# A table of mean nearest-neighbour distance, bulk modulus and elastic constant C11 for crystals of two elements

The values in the table below are the mean nearest-neighbour distance, bulk modulus and elastic constant C11 of 9 crystals of two elements, calculated with MACE-MPA-0+D3(BJ) using MACE.

```
crystal  structure  mean nearest-neighbour distance (Å)  bulk modulus (GPa)  C11 (GPa)
Bi2S3         R-3m                                2.778               29.70         77
KF       rock salt                                2.675               31.02         70
SiS2      P4_2/nmc                                2.154               33.17        140
MgSe      wurtzite                                2.567               50.64         74
InP       wurtzite                                2.560               68.34        109
AlAs      wurtzite                                2.458               90.38        134
BP        wurtzite                                1.950              149.41        307
Lu2O3         R-3c                                2.168              164.60        302
NbAs        I4_1md                                2.591              236.55        402
```

The bulk modulus follows the elastic constant C11 fairly well, in the sense that crystals whose elastic constant C11 is higher mostly have a higher bulk modulus too. SiS2 and InP go against the trend. With an elastic constant C11 of 140 GPa, SiS2 lies above InP at 109 GPa, while its bulk modulus is lower, at 33.17 GPa against 68.34 GPa. NbAs comes out with the highest bulk modulus in the table (236.55 GPa), and Bi2S3 with the lowest bulk modulus (29.70 GPa).